Crystals of space group R3m: calculated elastic constant C44 and effective electron mass

We calculate the elastic constant C44 and effective electron mass of 14 crystals of space group R3m with PBEsol in VASP, and the table below gives the results.

| crystal | C44 (GPa) | electron mass (mₑ) |
|---|---|---|
| CaZnO2 | 5.69 | 0.258 |
| AlCdSbSe | 18.76 | 0.073 |
| AlInP2 | 33.36 | 0.320 |
| Al3Ga2AsP4 | 40.98 | 0.334 |
| Hf2NiPtGe2 | 71.53 | 0.800 |
| Zn3Cd2Se2S3 | 19.36 | 0.114 |
| ZnSiN2 | 78.13 | 0.224 |
| LiAuI2 | 4.66 | 0.090 |
| ZnBe3Se2S2 | 42.45 | 0.375 |
| CdZnS2 | 20.61 | 0.138 |
| Al5SbAs4 | 31.91 | 0.320 |
| Zn2PI | 3.68 | 0.158 |
| Zn5Te4Se | 21.52 | 0.096 |
| Hf2NiPtSn2 | 76.57 | 0.770 |

ZnSiN2 has the highest elastic constant C44 in the table, 78.13 GPa, and Zn2PI has the lowest elastic constant C44, 3.68 GPa. The effective electron mass tends to rise with the elastic constant C44: where the elastic constant C44 is higher, the effective electron mass is mostly larger too. ZnSiN2 and Al3Ga2AsP4 go against this tendency. The elastic constant C44 of ZnSiN2 is higher (78.13 GPa against 40.98 GPa), yet its effective electron mass is smaller (0.224 mₑ against 0.334 mₑ).